# Distance to the site's neighbours and maximum gap near the Fermi level of point defects in crystals that contain tin

The distance to the site's neighbours and maximum gap near the Fermi level of 8 point defects in crystals that contain tin were calculated with r2SCAN+D3(BJ). The program was VASP 6.6.1. The results are in the table.

\begin{tabular}{lrrrr}
\hline
crystal & crystal structure & defect & mean distance to neighbours (Å) & max. gap near the Fermi level (eV) \\
\hline
TiSnSeS3 & P3m1 & Bi-doped, cell of 24 atoms & 2.97 & 0.279 \\
ZnSnTe2 & R3m & Hg-doped, cell of 28 atoms & 2.78 & 0.468 \\
Sn2SeS3 & Cm & 5.56\% As & 2.67 & 0.586 \\
HfSnSeS3 & P3m1 & Cl-doped, cell of 24 atoms & 2.65 & 0.983 \\
PtSnS4 & C2/m & Cl-doped, cell of 36 atoms & 2.64 & 0.798 \\
TiSn2S6 & P-3m1 & Zr-doped, cell of 36 atoms & 2.56 & 0.710 \\
SnS2 & CdI2 type & N-doped, cell of 27 atoms & 2.20 & 1.221 \\
SnC7 & P-43m & Sb-doped, cell of 32 atoms & 1.94 & 0.983 \\
\hline
\end{tabular}

Crystals with a larger maximum gap near the Fermi level mostly have a smaller distance to the site's neighbours. Not every pair follows the trend. Take Cl-doped HfSnSeS3 and Zr-doped TiSn2S6, with a maximum gap near the Fermi level of 0.983 eV and 0.710 eV. The distance to the site's neighbours values are 2.65 Å and 2.56 Å. So the distance to the site's neighbours of Cl-doped HfSnSeS3 is larger, against the trend. Of all the crystals, N-doped SnS2 has the largest maximum gap near the Fermi level. It is 1.221 eV. At the other end stands Bi-doped TiSnSeS3, with 0.279 eV.